# Films with (010) faces: calculated band gap, ionisation energy and electron affinity

We report the band gap, ionisation energy and electron affinity of 13 films with (010) faces. All values were obtained from PBE0@PBE calculations performed with GPAW. The crystal structures entering these calculations had been optimized with r2SCAN.

```
crystal	crystal structure	film	band gap (eV)	ionisation energy (eV)	electron affinity (eV)
LaTaO4(010)	P2/c	5.7 Å	7.083	8.33	1.242
NaNO2(010)	Imm2	10.8 Å	4.716	7.96	3.239
In2O3(010)	Pbcn	5.5 Å	2.711	7.95	5.238
AlGa4InN6(010)	Cm	4.9 Å	3.130	6.91	3.779
Lu2Se3(010)	Immm	5.5 Å	3.579	6.72	3.137
BiSI(010)	Pnma	6.3 Å	3.066	6.55	3.487
ZnCd2Te2Se(010)	Imm2	6.6 Å	2.580	6.04	3.457
Cd2HgTe2S(010)	Imm2	6.7 Å	2.403	6.02	3.615
AlIn2AsP2(010)	Cm	10.3 Å	2.353	5.99	3.639
Al2GaInSbAs3(010)	Cm	6.2 Å	1.562	5.78	4.222
HgP4(010)	P2_1/c	10.4 Å	1.747	5.58	3.837
Ge6TeSe5(010)	Cm	17.8 Å	1.581	5.38	3.803
Pb3Se2S(010)	Immm	9.1 Å	2.041	5.20	3.156
```

The largest band gap in the table, 7.083 eV, belongs to LaTaO4(010), and the smallest, 1.562 eV, to Al2GaInSbAs3(010). In general, the ionisation energy is higher where the band gap is larger, although the relation is not strict. One departure from the trend concerns Pb3Se2S(010) and Al2GaInSbAs3(010): the band gap of Pb3Se2S(010) is larger (2.041 eV versus 1.562 eV), yet its ionisation energy (5.20 eV) is lower than that of Al2GaInSbAs3(010) (5.78 eV). Likewise, Lu2Se3(010) does not follow the trend when compared with In2O3(010): its band gap is larger (3.579 eV against 2.711 eV), whereas its ionisation energy, at 6.72 eV, is lower than the 7.95 eV of In2O3(010). Averaged over the 3 crystals that contain oxygen, the band gap is 4.837 eV. The other crystals average 2.404 eV.